**Crystals that contain selenium and their mean nearest-neighbour distance and formation energy**

For 13 crystals that contain selenium, the mean nearest-neighbour distance and formation energy given below were obtained from LDA calculations carried out in SIESTA 5.4.2. No calculation is needed for the mean atomic mass, which follows from the composition given by the formula.

```
crystal       structure  mean atomic mass (u)  mean nearest-neighbour distance (Å)  formation energy (eV/atom)
ZrZnSeO2         P4/mmm                  53.5                               2.3002                      -1.851
W3MoSe2S6          Imm2                  83.1                               2.4119                      -1.065
Mo4Se5S3           P3m1                  72.9                               2.4711                      -0.912
WSeS              P-3m1                  98.3                               2.4422                      -0.880
Mg2Cd2TeSe3        P3m1                  79.7                               2.6092                      -0.795
AlSe             I4/mmm                  53.0                               2.4916                      -0.641
Mg2Cd4Te3Se3       P3m1                  93.2                               2.6391                      -0.558
NbBiSe4          Pmn2_1                 103.0                               2.6052                      -0.519
Pb2TeSe          P4/mmm                 155.2                               3.1266                      -0.456
Sb4Te2SeS3           Pm                  91.7                               2.8300                      -0.294
Hg2SeS             P3m1                 128.1                               2.5559                      -0.283
Te8Se                C2                 122.2                               2.8807                      -0.007
HfPbSeC            P3m1                 119.2                               2.3306                       0.057
```

HfPbSeC and ZrZnSeO2 mark the two ends of the formation energy range, at 0.057 eV/atom and -1.851 eV/atom respectively. A higher formation energy is, for most entries, accompanied by a higher mean atomic mass. This does not apply to every pair. AlSe has a higher formation energy than W3MoSe2S6 (-0.641 eV/atom and -1.065 eV/atom) and nevertheless a lower mean atomic mass (53.0 u and 83.1 u). Likewise, HfPbSeC combines a higher formation energy than Pb2TeSe (0.057 eV/atom versus -0.456 eV/atom) with a lower mean atomic mass (119.2 u versus 155.2 u).